Collected here are 7 crystals that contain boron together with their density, band gap and effective electron mass, as calculated in VASP with PBE. Calculations of this kind do not tell us whether all of these crystals can actually be made, and some of them exist only on paper.

| crystal | density (g/cm³) | band gap (eV) | electron mass (mₑ) |
|---|---|---|---|
| Li4B2O5 (C2/c) | 2.14 | 4.9 | 0.75 |
| LaGa2BO6 (R32) | 5.73 | 1.2 | 0.38 |
| Al4B2P5N (P1) | 2.64 | 1.1 | 0.47 |
| ScB4N5 (R3m) | 3.59 | 1.3 | 2.76 |
| GaInB2N4 (R3m) | 5.62 | 0.6 | 0.28 |
| AlB4Sb2As3 (Imm2) | 5.10 | 0.5 | 0.33 |
| Ga2B3PN4 (Imm2) | 4.64 | 1.0 | 0.40 |

The band gap and the effective electron mass largely go together: a larger band gap usually comes with a larger effective electron mass. Li4B2O5 and ScB4N5 provide a counterexample. The band gap of Li4B2O5 is larger (4.9 eV against 1.3 eV), but the effective electron mass of Li4B2O5 is smaller (0.75 mₑ against 2.76 mₑ). Of the crystals in the table, ScB4N5 has the largest effective electron mass, at 2.76 mₑ, while GaInB2N4 has the smallest, at 0.28 mₑ.